### Calculated substitution energy, maximum atomic spin moment and maximum gap near the Fermi level for lithium-doped crystals

The following substitution energy, maximum atomic spin moment and maximum gap near the Fermi level values were obtained from VASP 6.6.1 calculations with PBEsol. The set comprised 8 lithium-doped crystals.

| crystal | crystal structure | defect | substitution energy (eV) | max. spin moment of an atom (μB) | max. gap near the Fermi level (eV) |
|---|---|---|---|---|---|
| C | diamond | Li-doped, cell of 54 atoms | 8.046 | 0.15 | 1.988 |
| MgSiO3 | R-3 | Li-doped, cell of 40 atoms | 3.473 | 0.08 | 6.067 |
| InGaZnO4 | R3m | Li-doped, cell of 49 atoms | 3.290 | 0.20 | 1.381 |
| Zn2Al3GaO8 | R-3m | Li-doped, cell of 28 atoms | 1.094 | 0.13 | 3.816 |
| Ta2Cd2O7 | Fd-3m | Li-doped, cell of 44 atoms | 0.472 | 0.48 | 2.165 |
| TiGeO3 | – | Li-doped, sheet, cell of 30 atoms | −0.896 | 0.30 | 0.984 |
| MnCuO2 | P-1 | Li-doped, cell of 32 atoms | −2.008 | 3.48 | 0.444 |
| ZnNi3O4 | R-3m | Li-doped, cell of 32 atoms | −2.674 | 1.29 | 0.271 |

A larger maximum atomic spin moment mostly went together with a lower substitution energy. The trend did not hold for Li-doped C compared with Li-doped MgSiO3. Although Li-doped C had the larger maximum atomic spin moment (0.15 μB versus 0.08 μB), its substitution energy (8.046 eV) was higher than that of Li-doped MgSiO3 (3.473 eV). The substitution energy was highest for Li-doped C (8.046 eV) and lowest for Li-doped ZnNi3O4 (−2.674 eV). Each defect was neutral, and the pure elements served as the reservoir for exchanged atoms in the energies.